I calculated the outward shift of the neighbours, gap between filled and empty levels and maximum shift of a host atom of 7 point defects in crystals that contain oxygen with PBEsol in the unnamed plane-wave code and list the results in the table below.

```
crystal,crystal structure,defect,mean outward shift of neighbours (Å),gap between filled and empty levels (eV),max. shift of a host atom (Å)
CaFeSeO,Pnma,"Ca vacancy, cell of 31 atoms",0.3,0.00,0.4
HfTiO4,Pmc2_1,"Hf vacancy, cell of 23 atoms",-0.3,0.33,2.9
Zn3GaInO6,R3m,"O vacancy (site 2 of 6), cell of 32 atoms",-0.1,0.38,0.2
Mg3TeO6,R-3,"Te-on-Mg antisite, cell of 40 atoms",0.2,0.62,0.4
YGaO3,R32,"Ga-on-Y antisite, cell of 40 atoms",-0.2,2.87,0.4
NaLiNb2O6,R3,"Na-on-Li antisite, cell of 40 atoms",0.1,3.09,0.1
Mg7ZnO8,Cmmm,"Zn-on-Mg antisite (site 4 of 4), cell of 64 atoms",0.0,3.51,0.0
```

I find the largest gap between filled and empty levels for the Zn-on-Mg antisite in Mg7ZnO8 and the smallest for the Ca vacancy in CaFeSeO, at 3.51 eV and 0.00 eV respectively. As a rule, though not without exceptions, the crystals with a larger maximum shift of a host atom are those whose gap between filled and empty levels is smaller. An exception is found for the Ga-on-Y antisite in YGaO3 and the O vacancy in Zn3GaInO6: the maximum shift of a host atom of the Ga-on-Y antisite in YGaO3 is larger (0.4 Å against 0.2 Å), yet its gap between filled and empty levels is larger (2.87 eV against 0.38 eV).